Below are 12 point defects in crystals that contain germanium. For each, the table gives distance to the site's neighbours and change in volume per atom, calculated with PBEsol in VASP.

| crystal | crystal structure | defect | mean distance to neighbours (Å) | change in volume (%) |
|---|---|---|---|---|
| MgGeO3 | Cm | Ga-doped, cell of 30 atoms | 2.0367 | 1.03 |
| Si5GeN8 | I-4 | Bi-doped, cell of 28 atoms | 2.1888 | 6.01 |
| SiGe2C | Cm | 6.25% Ga | 2.2516 | -0.59 |
| Ga4GeO8 | C2/m | 12.5% Pb | 2.2563 | 6.28 |
| ZnGeN2 | P3m1 | 25% Bi | 2.2748 | 9.53 |
| CeNi2Ge2 | I4/mmm | 25% Ga | 2.3982 | 0.47 |
| Si3Ge5 | P-43m | 16.7% Ga | 2.4125 | 0.83 |
| HgGeSb2 | R3m | 25% Si | 2.5195 | -8.96 |
| Co4Si3Ge | R3 | 12.5% Pt | 2.6190 | 4.00 |
| Si5Ge4C | Imm2 | 12.5% Bi | 2.6369 | 3.55 |
| GeSnTe2 | R3m | C-doped, cell of 32 atoms | 2.8738 | -1.46 |
| MgTiAu2Ge2 | R3m | Sb-doped, cell of 24 atoms | 2.9617 | 2.00 |

At the top of the range is ZnGeN2 with 25% Bi, with the largest change in volume per atom: 9.53 %. At the bottom is HgGeSb2 with 25% Si, with -8.96 %. In this table, change in volume per atom and distance to the site's neighbours show no clear relation.